Table of density, volume per atom, formation energy and minimum optical phonon frequency for crystals of space group C222

This table contains calculated density, volume per atom, formation energy and minimum optical phonon frequency for 12 crystals of space group C222. Method: PET-MAD-S 1.6. Program: UPET.

| crystal | density (g/cm³) | volume per atom (Å³) | formation energy (eV/atom) | min. optical phonon at Γ (cm⁻¹) |
|---|---|---|---|---|
| Be2CuH6 | 2.0 | 8.076 | 0.1993 | 155 |
| Zr2HfNbS8 | 4.3 | 22.604 | −1.5351 | −28 |
| SiGePb2 | 8.5 | 25.246 | 0.4708 | 15 |
| NbW2Ge6 | 10.8 | 15.309 | 0.0046 | 111 |
| Ti2VGe6 | 7.0 | 15.270 | −0.2985 | 107 |
| Ti2NbGe6 | 7.3 | 15.863 | −0.3722 | 107 |
| Ti2TaVSi8 | 5.6 | 13.591 | −0.4950 | 168 |
| W2MoSi6 | 8.8 | 13.270 | −0.3005 | 150 |
| Ti2TaGe6 | 8.3 | 15.802 | −0.3331 | 101 |
| Zr3HfSi8 | 5.7 | 16.475 | −0.5213 | 104 |
| Ge2BiSb3Se8 | 6.0 | 26.762 | −0.1469 | −145 |
| Mg3Cu5 | 5.8 | 14.001 | −0.0138 | 58 |

Ge2BiSb3Se8 has the lowest minimum optical phonon frequency in the table, at −145 cm⁻¹. The highest minimum optical phonon frequency, 168 cm⁻¹, is found for Ti2TaVSi8. The table shows a tendency for the volume per atom to be smaller in crystals whose minimum optical phonon frequency is higher. Against the trend, Ti2NbGe6, although its minimum optical phonon frequency (107 cm⁻¹) is higher than that of Mg3Cu5 (58 cm⁻¹), has a volume per atom of 15.863 Å³, which is larger than the 14.001 Å³ of Mg3Cu5.

In the phonon frequencies listed here, a negative value represents an imaginary frequency, and an imaginary frequency means the structure is unstable in the given form.